Below are the formation energy, mean nearest-neighbour distance and density of 7 crystals that contain aluminium. They were calculated, not measured. The method was MACE-MPA-0, and the program was MACE 0.3.16. The mean atomic mass is not a result of the calculations. It follows from the formula.

| crystal | formation energy (eV/atom) | mean nearest-neighbour distance (Å) | mean atomic mass (u) | density (g/cm³) |
|---|---|---|---|---|
| Lu2AlGaS5O (Cm) | -1.597 | 2.3056 | 62.3 | 5.195 |
| Lu3AlN (Pm-3m) | -0.994 | 2.5128 | 113.2 | 9.400 |
| Al3RhRu2 (P-3m1) | -0.845 | 2.5969 | 64.3 | 7.882 |
| Ti4Al7Co (Imm2) | -0.412 | 2.6923 | 36.6 | 3.982 |
| Al3BSb4 (P-43m) | 0.052 | 2.4860 | 72.3 | 4.443 |
| MgAl (CsCl type) | 0.060 | 2.9363 | 25.6 | 2.185 |
| Al5In (P2/m) | 0.104 | 2.8451 | 41.6 | 3.819 |

Crystals with a larger mean nearest-neighbour distance mostly have a higher formation energy as well. Compare Al3RhRu2 with Al3BSb4. Al3RhRu2 has the larger mean nearest-neighbour distance of the two, 2.5969 Å against 2.4860 Å. Its formation energy is still lower, -0.845 eV/atom against 0.052 eV/atom. This pair is an exception. The largest mean nearest-neighbour distance in the table belongs to MgAl, with 2.9363 Å. The smallest belongs to Lu2AlGaS5O, with 2.3056 Å.